For 9 crystals of two elements, band gaps as calculated with rSCAN using GPAW 26.7.0. Geometries come from a relaxation with r2SCAN. The mean atomic mass is not a calculated result. It follows from the formula.

```
crystal     structure  band gap (eV)  mean atomic mass (u)
NbAu2          P6/mmm           0.00                162.28
YHg         CsCl type           0.00                144.75
Ge3As4         P6_3/m           0.00                 73.94
Mg2Ge    antifluorite           0.39                 40.41
SiGe2              Pm           0.71                 57.78
Mg3Sb2          Pn-3m           0.76                 63.29
TiO2         fluorite           1.50                 26.62
CaCl2          rutile           5.87                 36.99
SiO2             Pbcn           6.70                 20.03
```

Where band gap is larger, mean atomic mass is mostly lower. For Mg3Sb2 the band gap is larger than for Mg2Ge (0.76 eV, 0.39 eV), but the mean atomic mass is higher (63.29 u, 40.41 u).